We ran PET-OMat-S+D3(BJ) calculations in UPET for 8 crystals of space group P2_1/m, and the table gives their shear modulus and mean nearest-neighbour distance. The mean atomic mass is not a result of the calculations. It follows directly from the formula.

| crystal | shear modulus (GPa) | mean nearest-neighbour distance (Å) | mean atomic mass (u) |
|---|---|---|---|
| Si2GeN4 | 102 | 1.748 | 26.4 |
| Ge2SnN4 | 61 | 1.872 | 45.7 |
| WMoSe3S | 35 | 2.465 | 91.5 |
| TiS3 | 27 | 2.247 | 36.0 |
| ZrS3 | 25 | 2.337 | 46.9 |
| Sn2Se3S | 19 | 2.658 | 84.4 |
| GaIn3Se4 | 15 | 2.590 | 91.3 |
| BiSbSe2I2 | 9 | 2.867 | 123.7 |

There is a tendency for the shear modulus to be lower in crystals whose mean nearest-neighbour distance is larger. Compare WMoSe3S with TiS3. With 2.465 Å, WMoSe3S has a larger mean nearest-neighbour distance than TiS3 (2.247 Å), and still its shear modulus of 35 GPa is higher than that of TiS3, which is 27 GPa. For the shear modulus, the two ends of the table are BiSbSe2I2 at 9 GPa and Si2GeN4 at 102 GPa. A mean shear modulus of 20 GPa holds for the 4 crystals that contain selenium, compared with 54 GPa for the others.